Below are 11 crystals of three elements. Their volume per atom, elastic constant C12 and elastic constant C11 were calculated using PET-OMat-S as implemented in UPET 0.3.1.

```
crystal	structure	volume per atom (Å³)	C12 (GPa)	C11 (GPa)
Ba4GeBr4	P-43m	48.7	20.5	25.57
Sr3Tc2O8	R-3m	15.6	53.6	84.76
ScZnSb	half-Heusler	22.8	57.0	53.62
GaIn2N3	P3m1	14.6	83.6	226.44
ZrSiO4	F-43m	23.8	94.3	120.77
InCuAg2	I4/mmm	17.4	103.0	94.18
Ta2AgSb3	P-4m2	21.2	108.5	157.27
HfPtGe	half-Heusler	19.6	121.9	204.04
Mn3Ni8Pt	P4/mmm	11.7	130.8	243.39
CoPd6Pt	R-3m	15.0	145.4	254.69
FeCo6Ni7	P4/mmm	11.1	249.6	142.61
```

- On the whole, the elastic constant C11 is higher where the elastic constant C12 is higher.
- One exception is FeCo6Ni7, whose elastic constant C12 of 249.6 GPa is higher than the 83.6 GPa of GaIn2N3, whilst its elastic constant C11, 142.61 GPa, is lower than 226.44 GPa.
- Splitting the table, the 3 crystals that contain platinum give a mean elastic constant C11 of 234.04 GPa, the remainder 113.15 GPa.